I calculated the mean nearest-neighbour distance and density of states near the Fermi level for 14 crystals that contain zinc with PBE+D3(BJ), using CP2K, and list the results below. The mean atomic mass is not a calculated result but follows directly from the formula.

```
crystal            mean nearest-neighbour distance (Å)  mean atomic mass (u)  DOS within 0.2 eV of the Fermi level (states/eV per atom)
SrZn2Sb2 (P-3m1)                                  2.83                    92                                                       0.04
CaZn2Sb2 (P-3m1)                                  2.79                    83                                                       0.04
Ca2ZnBi2 (Ibam)                                   2.94                   113                                                       0.11
NaZn2Ge2 (I4/mmm)                                 2.65                    60                                                       0.19
MgZnCu (Imma)                                     2.63                    51                                                       0.23
MgZn2Ag (Heusler)                                 2.76                    66                                                       0.24
ZnAu (CsCl type)                                  2.72                   131                                                       0.24
Zn3TeSe2 (P-3m1)                                  2.68                    80                                                       0.25
LiZn2 (P6/mmm)                                    2.54                    46                                                       0.25
ZnSnN2 (P-6m2)                                    2.01                    53                                                       0.29
Zn5AlAgSn (R3m)                                   2.64                    73                                                       0.32
ZnGeN2 (P-6m2)                                    1.89                    42                                                       0.39
ZnGaHgSb2 (P2/m)                                  2.84                   116                                                       0.40
LaZn2Al2 (P-3m1)                                  2.64                    65                                                       0.74
```

I see a general tendency for mean atomic mass and mean nearest-neighbour distance to increase together. ZnAu goes against this. Its mean atomic mass is higher than that of SrZn2Sb2 (131 u against 92 u), yet its mean nearest-neighbour distance is smaller (2.72 Å against 2.83 Å). I see the same kind of exception when comparing Zn3TeSe2 with MgZn2Ag. The mean atomic mass of Zn3TeSe2 is higher, 80 u against 66 u, yet the mean nearest-neighbour distance of Zn3TeSe2 is smaller, 2.68 Å against 2.76 Å for MgZn2Ag. I find the largest value of mean nearest-neighbour distance for Ca2ZnBi2, 2.94 Å, and the smallest for ZnGeN2, 1.89 Å.